Each of the 8 point defects in crystals that contain aluminium in this table comes with its maximum gap near the Fermi level and maximum atomic spin moment, as calculated with HSE06 in VASP. These calculations start from structures that had already been relaxed with another method, PBE.

```
crystal      crystal structure                                                     defect  max. gap near the Fermi level (eV)  max. spin moment of an atom (μB)
Sc3Al2InN6                P3m1                                 Fe-doped, cell of 36 atoms                                 2.7                             3.988
Cr4AlCuS8                F-43m                           C interstitial, cell of 29 atoms                                 1.2                             3.123
ScAlO3                      Cm                                                   16.7% Ti                                 3.0                             0.747
MgAlInO4                   R3m                               Al vacancy, cell of 27 atoms                                 2.2                             0.655
RbKAl2Ge2O8                 P3                                                    12.5% H                                 2.5                             0.305
Al2Ga3InP6                P3m1                  P vacancy (site 4 of 6), cell of 35 atoms                                 0.4                             0.125
ScAlSb2                    R3m                                 Mg-doped, cell of 28 atoms                                 1.2                             0.053
Al5GaAsP5                 Pmm2  P-on-Al antisite (next to 1 As and 3 P), cell of 24 atoms                                 0.9                             0.000
```

Fe-doped Sc3Al2InN6 has the largest maximum atomic spin moment in the table, at 3.988 μB, and the P-on-Al antisite in Al5GaAsP5 the smallest, at 0.000 μB. Here maximum gap near the Fermi level and maximum atomic spin moment go hand in hand. Where the maximum gap near the Fermi level is larger, the maximum atomic spin moment is usually larger too. The trend does not hold for RbKAl2Ge2O8 with 12.5% H and the C interstitial in Cr4AlCuS8. With 2.5 eV against 1.2 eV, RbKAl2Ge2O8 with 12.5% H is the one whose maximum gap near the Fermi level is larger, but its maximum atomic spin moment is smaller (0.305 μB against 3.123 μB).